**Computed lattice parameter a and density for a set of crystals of space group I4/m**

For each of 8 crystals of space group I4/m, we calculated the lattice parameter a and density with PET-OMAD-S+D3(BJ), using UPET, and the results are collected in the table below.

| crystal | a (Å) | density (g/cm³) |
|---|---|---|
| Sr2VIrO6 | 5.402 | 7.552 |
| Ba2CaWO6 | 5.847 | 6.905 |
| Sr2HfTiO6 | 5.552 | 6.701 |
| Sr2MgWO6 | 5.504 | 6.632 |
| Ba2CaTeO6 | 5.907 | 6.089 |
| Ba2CaMoO6 | 5.832 | 5.926 |
| YAl4N5 | 6.589 | 4.664 |
| Mg5TeSe4 | 8.635 | 4.590 |

A larger lattice parameter a and a lower density tend to go together in these crystals, even if not every crystal fits the pattern. Ba2CaWO6 and Sr2MgWO6 are an example that does not fit. Although the lattice parameter a of Ba2CaWO6 is larger (5.847 Å, versus 5.504 Å for Sr2MgWO6), its density is higher (6.905 g/cm³, versus 6.632 g/cm³). At one end of the range is Sr2VIrO6, whose density is highest in the table at 7.552 g/cm³, and at the other end is Mg5TeSe4, whose density is lowest, at 4.590 g/cm³. If we separate out the 3 crystals that contain strontium, their density averages 6.962 g/cm³, against 5.635 g/cm³ for the others.